Crystals that contain silicon: elastic constant C13, Young's modulus and elastic constant C12

Listed below are 15 crystals that contain silicon with their elastic constant C13, Young's modulus and elastic constant C12, as obtained from GFN1-xTB calculations in tblite.

| crystal | C13 (GPa) | Young's modulus (GPa) | C12 (GPa) |
|---|---|---|---|
| TiSi3C4 (P-4m2) | 133.29 | 223 | 75.33 |
| ZrSi4GeN8 (R3m) | 126.80 | 335 | 97.69 |
| TiSi3C4 (R3m) | 99.42 | 239 | 130.02 |
| Si4Ge2PbC3 (I-4m2) | 89.43 | 166 | 60.31 |
| Si9SnC2 (P3) | 62.47 | 138 | 83.82 |
| Si3Ge3SnC (P3m1) | 52.32 | 87 | 70.63 |
| Si3Ge6Sn5 (R3m) | 51.99 | 51 | 46.81 |
| TaSi3Ge3C (P3m1) | 49.09 | 95 | 73.38 |
| Si4Ge3Sn5 (P3m1) | 44.09 | 60 | 42.55 |
| Si2Ge4SnPb (P3m1) | 44.01 | 42 | 54.84 |
| Si3Sn7 (R3m) | 42.86 | 54 | 47.81 |
| Si4Ge7Sn3 (R3m) | 42.43 | 75 | 47.23 |
| Si5GeSn2 (P3m1) | 42.42 | 73 | 49.20 |
| Si2Sn (P3m1) | 42.29 | 79 | 42.51 |
| SiGe (P6_3mc) | 41.16 | 95 | 56.53 |

The elastic constant C13 ranges from 41.16 GPa for SiGe to 133.29 GPa for TiSi3C4 (P-4m2). A tendency is seen for the elastic constant C12 to be higher where the elastic constant C13 is higher. Against this tendency, the elastic constant C12 of Si4Ge3Sn5 (42.55 GPa) is lower than that of SiGe (56.53 GPa), even though the elastic constant C13 of Si4Ge3Sn5 (44.09 GPa) is higher than that of SiGe (41.16 GPa). A mean elastic constant C13 of 47.21 GPa is obtained for the 9 crystals that contain tin, compared with 89.86 GPa for the others.